VASP calculations with LDA gave the effective hole mass, band gap and effective electron mass of the 9 sheets that contain sulfur set out in the table.

```
crystal	form	hole mass (mₑ)	band gap (eV)	electron mass (mₑ)
PtS2	3 layers	0.6	0.452	0.36
Sb4Se3S3	single layer	0.5	0.983	0.28
Ba2GeSnS4	single layer	0.3	0.567	0.29
Ga4TeSe2S	single layer	0.2	1.506	0.21
InGeBiS4	single layer	0.6	0.320	0.18
Pt2Sn2Se5S3	single layer	0.4	0.666	0.64
WSeS	single layer	0.5	1.819	0.66
HfS2	single layer	0.2	1.002	0.39
MoS3	single layer	1.5	0.423	1.05
```

Where the effective hole mass is larger, the band gap is mostly smaller, though not in every case. WSeS goes against this: its effective hole mass is larger than that of Ba2GeSnS4 (0.5 mₑ against 0.3 mₑ), yet its band gap is larger (1.819 eV against 0.567 eV).